I ran TPSS calculations in VASP for 6 point defects in crystals that contain sodium, and the table gives the resulting gap between filled and empty levels and maximum atomic spin moment. These values refer to structures relaxed beforehand with r2SCAN.

```
crystal,crystal structure,defect,gap between filled and empty levels (eV),max. spin moment of an atom (μB)
Na3Bi,Fm-3m,"Bi vacancy, cell of 31 atoms",0.00,0.0
NaHF2,I4/mcm,"Na vacancy, cell of 31 atoms",0.00,0.1
Na3BN2,P2_1/c,"B interstitial, cell of 25 atoms",0.68,0.2
Na2MgSe2,Ibam,"As-doped, cell of 30 atoms",0.37,0.3
Na2MoO4,spinel,"Mo vacancy, cell of 27 atoms",1.99,1.2
Na2SeO4,Fddd,"Se vacancy, cell of 27 atoms",2.12,1.2
```

As a rule, though not without exceptions, a larger maximum atomic spin moment goes together with a larger gap between filled and empty levels in this table. This does not hold for As-doped Na2MgSe2 and the B interstitial in Na3BN2. Although the maximum atomic spin moment of As-doped Na2MgSe2 is larger (0.3 μB compared with 0.2 μB), its gap between filled and empty levels is smaller (0.37 eV compared with 0.68 eV).